## Density of states near the Fermi level, distance to the site's neighbours and substitution energy of arsenic-doped crystals

This brief covers 16 arsenic-doped crystals. For each, it gives density of states near the Fermi level, distance to the site's neighbours and substitution energy. The values come from r2SCAN calculations run in the unnamed plane-wave code.

| crystal | crystal structure | defect | DOS within 0.4 eV of the Fermi level (states/eV per atom) | mean distance to neighbours (Å) | substitution energy (eV) |
|---|---|---|---|---|---|
| NbN | WC type | As-doped, cell of 36 atoms | 0.121 | 2.38 | 5.4 |
| Ta3NbS8 | – | As-doped, sheet, cell of 36 atoms | 0.548 | 2.60 | 2.3 |
| WSiGe | Cm | As-doped, cell of 36 atoms | 0.176 | 2.70 | 1.1 |
| NiSi | Pnma | As-doped, cell of 32 atoms | 0.284 | 2.46 | 0.7 |
| GaIn3GeTe5 | Imm2 | As-doped, cell of 30 atoms | 0.367 | 2.79 | 0.4 |
| HfTiSi2 | Pmn2_1 | As-doped, cell of 32 atoms | 0.325 | 2.66 | 0.3 |
| Si3GeC2 | Cmc2_1 | As-doped, cell of 24 atoms | 0.169 | 2.34 | 0.3 |
| HfTi3Si8 | C222 | As-doped, cell of 36 atoms | 0.322 | 2.72 | -0.1 |
| Ti4Co7Ge6 | Im-3m | As-doped, cell of 34 atoms | 0.785 | 2.34 | -0.1 |
| Ti2CuSb3 | P-4m2 | As-doped, cell of 24 atoms | 0.650 | 2.73 | -0.4 |
| ZrTiSi2Ge2 | C2 | As-doped, cell of 36 atoms | 0.313 | 2.99 | -0.4 |
| V3Ge | Pm-3n | As-doped, cell of 32 atoms | 1.151 | 2.64 | -0.6 |
| Si3Ge2C | Cm | As-doped, cell of 36 atoms | 0.089 | 2.41 | -0.8 |
| Si5C | C2/m | As-doped, cell of 36 atoms | 0.090 | 2.15 | -0.8 |
| Sc2BiP | P6_3/mmc | As-doped, cell of 32 atoms | 0.372 | 2.83 | -1.2 |
| MoSiC | I4mm | As-doped, cell of 27 atoms | 0.506 | 2.63 | -1.9 |

At the top of the substitution energy range is As-doped NbN, with 5.4 eV. At the bottom is As-doped MoSiC, with -1.9 eV. There is no clear pattern between the substitution energy and the density of states near the Fermi level in this data.